We report calculated change in volume per atom and maximum gap near the Fermi level for 10 point defects in crystals that contain germanium. Calculations used PBEsol in GPAW 26.7.0.

\begin{tabular}{lrrrr}
\hline
crystal & crystal structure & defect & change in volume (\%) & max. gap near the Fermi level (eV) \\
\hline
Si6GeC5 & R3 & N-doped, cell of 48 atoms & -3.583 & 1.361 \\
MgZnGe2O6 & R3 & Si-doped, cell of 40 atoms & -1.157 & 3.098 \\
Si3Ge & Cmcm & 4.17\% P & -0.595 & 0.365 \\
GeC & P6\_3mc & 6.25\% N, −2\% biaxial strain in the (0001) plane & 0.157 & 0.901 \\
Ge3N4 & P6\_3/m & Al-doped, cell of 28 atoms & 0.291 & 2.048 \\
Si5Ge & Imm2 & 10\% As & 0.424 & 0.372 \\
SiGe & I-4m2 & Al-doped, cell of 30 atoms & 0.819 & 0.355 \\
SiGeO4 & Cmmm & 12.5\% N, +1\% biaxial strain in the (001) plane & 1.037 & 1.280 \\
Si3Ge2 & Imm2 & Sb-doped, cell of 30 atoms & 1.199 & 0.345 \\
Si5Ge7 & P3m1 & In-doped, cell of 36 atoms & 1.555 & 0.263 \\
\hline
\end{tabular}

In most cases the maximum gap near the Fermi level is smaller where the change in volume per atom is larger. Compared with Si3Ge with 4.17% P, SiGeO4 with 12.5% N has a larger change in volume per atom (1.037 % against -0.595 %), while its maximum gap near the Fermi level is larger (1.280 eV against 0.365 eV). The maximum gap near the Fermi level of Si-doped MgZnGe2O6, 3.098 eV, is the maximum of the set. The minimum, 0.263 eV, belongs to In-doped Si5Ge7. Mean maximum gap near the Fermi level: 0.620 eV for the 7 crystals that contain silicon, 2.016 eV for the rest.